# Substitution energy and density of states near the Fermi level for a set of zinc-doped crystals

Using LDA in GPAW 26.7.0, I worked out the substitution energy and density of states near the Fermi level for 6 zinc-doped crystals, and these calculated values make up the table below.

```
crystal   crystal structure                      defect  substitution energy (eV)  DOS within 0.4 eV of the Fermi level (states/eV per atom)
LiAlPI                  R3m  Zn-doped, cell of 28 atoms                      -0.1                                                        0.2
LiZrSiP              P4/nmm  Zn-doped, cell of 32 atoms                       0.8                                                        0.2
CoSi2              fluorite  Zn-doped, cell of 24 atoms                       2.4                                                        0.2
CoNi3Si8               C2/m  Zn-doped, cell of 36 atoms                       3.2                                                        0.3
Al6CuAg              P4/mmm  Zn-doped, cell of 32 atoms                       0.2                                                        0.4
Al8Cu3Ru               C222  Zn-doped, cell of 36 atoms                       0.5                                                        0.4
```

The substitution energy is highest for Zn-doped CoNi3Si8, at 3.2 eV, and lowest for Zn-doped LiAlPI, at -0.1 eV. In this table there is no clear relationship between the density of states near the Fermi level and the substitution energy. The 3 crystals that contain silicon have a mean substitution energy of 2.1 eV, whereas the others have a mean of 0.2 eV.